For 7 films that contain ruthenium we have calculated the mean nearest-neighbour distance and surface energy with PET-OMAD-S, using UPET, and the results are collected in the following table.

| crystal | crystal structure | film | mean nearest-neighbour distance (Å) | surface energy (J/m²) |
|---|---|---|---|---|
| TiTaRu2(110) | P4/mmm | 4.4 Å | 2.562 | 2.26 |
| RuSb2(100) | Pnnm | 12.0 Å | 2.566 | 1.75 |
| LaRuSi3(100) | I4mm | 8.5 Å | 2.499 | 1.22 |
| RuMo(11-20) | WC type | 6.9 Å | 2.581 | 2.90 |
| CuRu(10-10) | R-3m | 4.5 Å | 2.468 | 2.29 |
| TiTaAl2Ru4(11-20) | R-3m | 8.6 Å | 2.563 | 2.75 |
| Li2RuSb2(010) | Cmcm | 21.0 Å | 2.728 | 0.19 |

For these crystals, knowing the surface energy tells us little about the mean nearest-neighbour distance, since the two are not clearly related here.